# Computed values of mean nearest-neighbour distance and surface energy for films with (100) faces that contain germanium

The 20 films with (100) faces that contain germanium in the table below are compared by their mean nearest-neighbour distance and surface energy, which were computed with UPET at the PET-OMat-S level.

```
crystal          crystal structure    film  mean nearest-neighbour distance (Å)  surface energy (J/m²)
NiRuSiGe(100)                 P2_1   4.6 Å                                 2.36                  1.760
TiNbSi2Ge2(100)                 C2   6.4 Å                                 2.59                  1.631
MgGeN2(100)                 Pna2_1  13.7 Å                                 1.89                  1.600
TiTaSiGe(100)               Pmn2_1   7.0 Å                                 2.53                  1.595
NiIrGe2(100)                Pmn2_1   5.4 Å                                 2.41                  1.451
Co2SiGe(100)                  P2_1  13.6 Å                                 2.33                  1.398
NbGeSb(100)                 P4/nmm   9.2 Å                                 2.75                  1.396
LaCo2Ge2(100)               I4/mmm   8.0 Å                                 2.46                  1.278
CoPdGe2(100)                Pmn2_1   8.5 Å                                 2.38                  1.260
YCu2Ge2(100)                I4/mmm   4.0 Å                                 2.53                  1.232
LaCu2Ge2(100)               I4/mmm   8.5 Å                                 2.57                  1.215
PdGe(100)                     Pnma   8.6 Å                                 2.52                  1.201
LaNi2Ge2(100)               I4/mmm   8.3 Å                                 2.48                  1.139
MgNi2AgGe2(100)             Pmn2_1   8.1 Å                                 2.47                  1.006
PdPtGe2(100)                Pmn2_1   9.1 Å                                 2.49                  1.002
LaIrGe3(100)                  I4mm   6.7 Å                                 2.61                  0.929
BaAg2Ge2(100)               I4/mmm   6.8 Å                                 2.78                  0.663
CoPtSiGe(100)                 P2_1  14.3 Å                                 2.37                  0.654
Pd2SiGe(100)                  Pmma   7.3 Å                                 2.50                  0.565
Ni2SiGe(100)                  P2_1  14.0 Å                                 2.35                  0.537
```

There is no clear link between the surface energy and the mean nearest-neighbour distance in the data collected here. TiNbSi2Ge2(100) and MgGeN2(100) have nearly the same surface energy (1.631 J/m² and 1.600 J/m²), but their mean nearest-neighbour distance differs clearly, being 2.59 Å for TiNbSi2Ge2(100) and 1.89 Å for MgGeN2(100).